Fermi velocity and volume per atom of crystals that contain bismuth

The data set covers 9 crystals that contain bismuth. For each of them the table gives the Fermi velocity and volume per atom, calculated with PBE+D3(BJ) in CP2K 2026.2.

```json
[
  {"crystal": "AgAu2Bi", "structure": "F-43m", "mean Fermi velocity (×10⁵ m/s)": 10.06, "volume per atom (Å³)": 20.161},
  {"crystal": "AgAu2Bi", "structure": "P-6m2", "mean Fermi velocity (×10⁵ m/s)": 8.52, "volume per atom (Å³)": 22.831},
  {"crystal": "Cu3Bi", "structure": "Fm-3m", "mean Fermi velocity (×10⁵ m/s)": 7.96, "volume per atom (Å³)": 15.854},
  {"crystal": "BiTe3", "structure": "R3m", "mean Fermi velocity (×10⁵ m/s)": 7.61, "volume per atom (Å³)": 32.361},
  {"crystal": "BiSe3", "structure": "R3m", "mean Fermi velocity (×10⁵ m/s)": 6.17, "volume per atom (Å³)": 25.258},
  {"crystal": "BiSb", "structure": "zinc blende", "mean Fermi velocity (×10⁵ m/s)": 5.81, "volume per atom (Å³)": 44.394},
  {"crystal": "BiS3", "structure": "R3m", "mean Fermi velocity (×10⁵ m/s)": 3.96, "volume per atom (Å³)": 24.131},
  {"crystal": "Zn2BiBr", "structure": "R3m", "mean Fermi velocity (×10⁵ m/s)": 3.86, "volume per atom (Å³)": 30.863},
  {"crystal": "HgBiO2", "structure": "R-3m", "mean Fermi velocity (×10⁵ m/s)": 3.24, "volume per atom (Å³)": 20.073}
]
```

Of all the crystals here, BiSb has the largest volume per atom (44.394 Å³) and Cu3Bi the smallest volume per atom (15.854 Å³). In this table I see no clear relation between the Fermi velocity and the volume per atom. I see a steady rise of the volume per atom along BiS3 24.131 Å³, BiSe3 25.258 Å³, BiTe3 32.361 Å³, where a single element moves down a group.